**Computed maximum shift of a host atom and density of states near the Fermi level for a set of point defects in crystals that contain niobium**

Using VASP 6.6.1, we computed the maximum shift of a host atom and density of states near the Fermi level of 19 point defects in crystals that contain niobium at the r2SCAN level. The results are listed in the table.

```
crystal      crystal structure                                                      defect  max. shift of a host atom (Å)  DOS within 0.4 eV of the Fermi level (states/eV per atom)
Nb3Pt                    Pm-3n                                Pt vacancy, cell of 31 atoms                          0.054                                                       1.02
Nb3Ir                    Pm-3n                                Ir vacancy, cell of 31 atoms                          0.015                                                       0.77
TaNbW2                    Pmmm                                Nb vacancy, cell of 31 atoms                          0.102                                                       0.71
Ti2TaNbSi4                Pmmm           Nb-on-Si antisite (site 2 of 2), cell of 32 atoms                          0.192                                                       0.53
TaNbN                     P31m                   N vacancy (site 1 of 2), cell of 26 atoms                          0.022                                                       0.48
HfNbAlC                  P-3m1                                Hf vacancy, cell of 31 atoms                          0.091                                                       0.45
Ti3NbO8                   Pmm2                   O vacancy (site 5 of 6), cell of 23 atoms                          0.170                                                       0.42
NbSiC2                     R3m  Si-on-C antisite (next to 3 Nb and 1 Si), cell of 28 atoms                          0.714                                                       0.35
NbC                  rock salt                            N interstitial, cell of 55 atoms                          0.272                                                       0.34
NbWSi4                    Cmmm   Si vacancy (next to 3 Nb, 5 Si and 2 W), cell of 35 atoms                          0.082                                                       0.33
Hf2NbCN2                  P3m1                                 C vacancy, cell of 23 atoms                          0.070                                                       0.31
NbB2                    P6/mmm                                 B vacancy, cell of 23 atoms                          0.026                                                       0.28
Ba2TiNbO6               P4/mmm                           Nb interstitial, cell of 31 atoms                          0.470                                                       0.27
Zr3Hf2NbN6                P2/m                            O interstitial, cell of 25 atoms                          0.426                                                       0.27
HfTaNb2N4                 P3m1                         Ta-on-Hf antisite, cell of 32 atoms                          0.018                                                       0.25
TiTaNbC3                  I4mm                                Ta vacancy, cell of 29 atoms                          0.121                                                       0.24
HfTa2Nb3N6                Amm2                            C interstitial, cell of 25 atoms                          1.411                                                       0.22
TaNbAl12Mo2               Pmmm                  Al vacancy (site 1 of 6), cell of 31 atoms                          0.062                                                       0.18
Nb2VN3                     R32                          V-on-Nb antisite, cell of 24 atoms                          0.037                                                       0.18
```

The density of states near the Fermi level does not follow the maximum shift of a host atom in any clear way across the table. Values of the maximum shift of a host atom span the interval between 0.015 Å, found for the Ir vacancy in Nb3Ir, and 1.411 Å, found for the C interstitial in HfTa2Nb3N6.